# Band gap and lattice parameter a of crystals of space group R3 that contain oxygen

Here are 8 crystals of space group R3 that contain oxygen. The columns show band gap and lattice parameter a. These are calculated values. The method is AM05, and the program is VASP. The atomic mass column needs no calculation. The formula fixes it.

```
crystal    band gap (eV)  mean atomic mass (u)  a (Å)
NaNb2CuO6           0.93                    37   5.31
Li2VBiO6            1.24                    37   5.22
NaLiVBiO6           1.29                    39   5.30
TiCd2GeO6           2.36                    44   5.22
AlGa2InO6           2.68                    38   5.08
NaNb2HO6            2.77                    31   5.37
NaLiNb2O6           3.16                    31   5.35
Li2TaNbO6           3.40                    38   5.17
```

The lattice parameter a tends to go against the mean atomic mass. Crystals whose mean atomic mass is higher mostly have a lattice parameter a that is smaller. Not every pair fits. TiCd2GeO6 has the higher mean atomic mass, 44 u compared with 38 u for AlGa2InO6. Its lattice parameter a, 5.22 Å, is larger than the 5.08 Å of AlGa2InO6.